We ran r2SCAN calculations in the unnamed plane-wave code for 7 arsenic-doped crystals that contain carbon, and the table gives their gap between filled and empty levels, change in volume per atom and substitution energy.

| crystal | crystal structure | defect | gap between filled and empty levels (eV) | change in volume (%) | substitution energy (eV) |
|---|---|---|---|---|---|
| CN | Pnnm | As-doped, cell of 32 atoms | 0.979 | 8.364 | 7.248 |
| MnCN2 | R-3m | As-doped, cell of 32 atoms | 1.432 | 5.346 | 3.420 |
| NiCN2 | Cmcm | As-doped, cell of 32 atoms | 0.834 | 5.911 | 3.307 |
| TiSiC2 | Cm | As-doped, cell of 40 atoms | 0.261 | 3.355 | 2.507 |
| ZnCN2 | I-42d | As-doped, cell of 32 atoms | 3.047 | 5.288 | 2.299 |
| Si2Ge2SnC | P3m1 | As-doped, −2% biaxial strain in the (0001) plane, cell of 24 atoms | 0.000 | 0.402 | 0.384 |
| Sc4C3 | I-43d | As-doped, cell of 28 atoms | 0.000 | 4.841 | 0.062 |

- There is a tendency for the change in volume per atom to be larger in crystals whose substitution energy is higher.
- Compare As-doped MnCN2 with As-doped NiCN2. With 3.420 eV, As-doped MnCN2 has a higher substitution energy than As-doped NiCN2 (3.307 eV), and still its change in volume per atom of 5.346 % is smaller than that of As-doped NiCN2, which is 5.911 %.
- As-doped CN tops the table in change in volume per atom with 8.364 %, while As-doped Si2Ge2SnC comes last with 0.402 %.

All defects here are neutral. Their energies are given for atoms exchanged with the pure elements.